### Crystals of space group Pm: calculated formation energy and density

The following values of formation energy and density for 8 crystals of space group Pm are calculated, not measured. The calculations used r2SCAN as implemented in VASP 6.6.1.

\begin{tabular}{lrr}
\hline
crystal & formation energy (eV/atom) & density (g/cm³) \\
\hline
Si7C & 0.169 & 2.50 \\
Si11Sn5 & 0.179 & 3.87 \\
Al2In3AsP2N2 & -0.347 & 4.80 \\
In6As4PN & -0.262 & 5.62 \\
Hf2Te3Se & -1.130 & 7.26 \\
ZrTa2NiSi4 & -0.446 & 8.29 \\
In4Au4Sn3Sb & -0.163 & 9.68 \\
TaNbVN3 & -1.322 & 10.01 \\
\hline
\end{tabular}

On the whole, the density tends to be lower where the formation energy is higher. Compare In4Au4Sn3Sb and Al2In3AsP2N2: the formation energy is higher for In4Au4Sn3Sb (−0.163 eV/atom as opposed to −0.347 eV/atom), yet the density of In4Au4Sn3Sb is higher, at 9.68 g/cm³ against 4.80 g/cm³.